Below are the band gap, density and volume per atom of 18 crystals of space group Immm that contain oxygen. They come from LDA calculations in SIESTA 5.4.2.

| crystal | band gap (eV) | density (g/cm³) | volume per atom (Å³) |
|---|---|---|---|
| AlO | 1.6 | 2.924 | 12.21 |
| Na2NiO2 | 0.4 | 3.896 | 11.65 |
| Ca2CuO3 | 0.0 | 4.478 | 11.85 |
| K2PdO2 | 1.4 | 4.484 | 16.05 |
| Zr3TiO8 | 2.5 | 5.232 | 11.89 |
| GaO | 1.8 | 5.384 | 13.22 |
| TiNb3O8 | 0.0 | 5.637 | 11.16 |
| TiGe3O8 | 1.5 | 5.671 | 9.61 |
| SiGe3O8 | 2.1 | 5.788 | 8.94 |
| V2MoSnO8 | 0.0 | 5.815 | 10.58 |
| Sc2TaNbO8 | 2.1 | 5.920 | 11.50 |
| NbVSn2O8 | 0.0 | 6.145 | 11.47 |
| Nb3RuO8 | 0.0 | 6.301 | 11.15 |
| VSn3O8 | 0.2 | 6.428 | 11.52 |
| MoSn3O8 | 0.0 | 6.665 | 12.04 |
| HfNb3O8 | 0.0 | 6.944 | 11.66 |
| Ba2PdO3 | 0.0 | 7.133 | 16.65 |
| Hf3TiO8 | 2.6 | 8.489 | 11.60 |

No clear trend connects the density with the band gap in this set. For density, Hf3TiO8 stands at the top with 8.489 g/cm³. AlO stands at the bottom with 2.924 g/cm³. LDA usually gives volumes slightly smaller than measured. Densities are therefore slightly too high.